For each of 12 crystals of three elements, the file records the elastic constant C13, Young's modulus and electronic permittivity as calculated with PBE using VASP.

| crystal | structure | C13 (GPa) | Young's modulus (GPa) | electronic relative permittivity |
|---|---|---|---|---|
| Cs3NbO8 | I-42m | 14.1 | 26.1 | 2.8 |
| KSbO3 | R-3 | 22.6 | 82.2 | 3.2 |
| AlBO3 | R-3c | 82.6 | 332.8 | 3.2 |
| Mg4PI5 | P-62m | 11.5 | 20.8 | 4.5 |
| ZnSnO3 | R-3 | 81.9 | 95.0 | 4.9 |
| Ba2TiO4 | I4/mmm | 61.5 | 139.1 | 5.2 |
| Tl2IBr | P4/mmm | 10.0 | 14.8 | 6.2 |
| Zn3SeS2 | P3m1 | 36.5 | 79.7 | 6.4 |
| ScGa2N3 | P6_3mc | 95.0 | 178.1 | 6.4 |
| Be2TeS | P-4m2 | 45.3 | 121.3 | 6.5 |
| Li2HfN2 | P-3m1 | 55.4 | 279.2 | 7.1 |
| Si4SnC5 | P3m1 | 54.9 | 356.9 | 7.6 |

In most cases, the entries with a higher elastic constant C13 are also those with a higher Young's modulus. The trend does not hold for ZnSnO3 and Si4SnC5. Although ZnSnO3 has the higher elastic constant C13 of the two (81.9 GPa versus 54.9 GPa), its Young's modulus of 95.0 GPa is lower than that of Si4SnC5 (356.9 GPa). For AlBO3 and ZnSnO3, the elastic constant C13 is much the same, 82.6 GPa as against 81.9 GPa. The Young's modulus is not: 332.8 GPa for AlBO3 and 95.0 GPa for ZnSnO3.